## Computed density of states near the Fermi level and net spin moment per atom of single layers

This data set holds 8 single layers with their density of states near the Fermi level and net spin moment per atom, all calculated with PBE using FLEUR MaX-R8.1. The crystal structures had been relaxed with PBEsol before these calculations.

| crystal | DOS within 0.2 eV of the Fermi level (states/eV per atom) | net moment per atom (μB) |
|---|---|---|
| FeNiBr4 | 0.658 | 1.0 |
| Fe2AsCl | 0.456 | 1.2 |
| TiPbPBr | 0.713 | 0.1 |
| Mn2FeO6 | 0.543 | 0.9 |
| Fe2BiCl | 0.464 | 1.3 |
| V2FeO6 | 0.653 | 0.5 |
| FeCoO4 | 0.557 | 0.5 |
| TiVTe4 | 0.565 | 0.2 |

A higher density of states near the Fermi level tended to go with a smaller net spin moment per atom in this table. An example that did not follow was FeNiBr4 against FeCoO4. The density of states near the Fermi level was 0.658 states/eV per atom for FeNiBr4 and 0.557 states/eV per atom for FeCoO4, yet the net spin moment per atom of FeNiBr4 (1.0 μB) was larger than that of FeCoO4 (0.5 μB).